**A table of minimum optical phonon frequency, longitudinal speed of sound and Young's modulus for crystals that contain platinum**

The table below lists the minimum optical phonon frequency, longitudinal speed of sound and Young's modulus of 12 crystals that contain platinum, all calculated with MACE-MPA-0 in MACE 0.3.16.

| crystal | structure | min. optical phonon at Γ (cm⁻¹) | longitudinal speed of sound (km/s) | Young's modulus (GPa) |
|---|---|---|---|---|
| Pt3Ru2 | R-3m | 50 | 4.88 | 273 |
| CoPt2Rh | C2/m | 97 | 4.91 | 271 |
| Co3Pt2 | C2/m | 119 | 5.07 | 267 |
| MnPdPtRu | Pmmm | 105 | 5.03 | 248 |
| CoPt | C2/m | 77 | 4.73 | 229 |
| FeNiPt | Imm2 | 128 | 5.02 | 229 |
| TaAlPt2 | P4/mmm | 76 | 4.57 | 223 |
| InPt2Ir | P4/mmm | 78 | 4.12 | 191 |
| NiPt7Si5Ge3 | Pm | 31 | 4.56 | 158 |
| NiPt3Si2Ge2 | Pm | 50 | 4.52 | 153 |
| ZrPt7Si8 | Pm | 31 | 4.65 | 139 |
| La2Cd3Pt3 | Amm2 | 50 | 2.81 | 51 |

A quick scan shows that the longitudinal speed of sound ranges from 2.81 km/s for La2Cd3Pt3 up to 5.07 km/s for Co3Pt2. One trend stands out: when the Young's modulus is higher, the longitudinal speed of sound is in most cases higher too. Not every pair follows it. Compare Pt3Ru2 and MnPdPtRu: the Young's modulus of Pt3Ru2 is 273 GPa, that of MnPdPtRu is 248 GPa, but for the longitudinal speed of sound we find 4.88 km/s for Pt3Ru2 and 5.03 km/s for MnPdPtRu, so the longitudinal speed of sound of Pt3Ru2 is lower.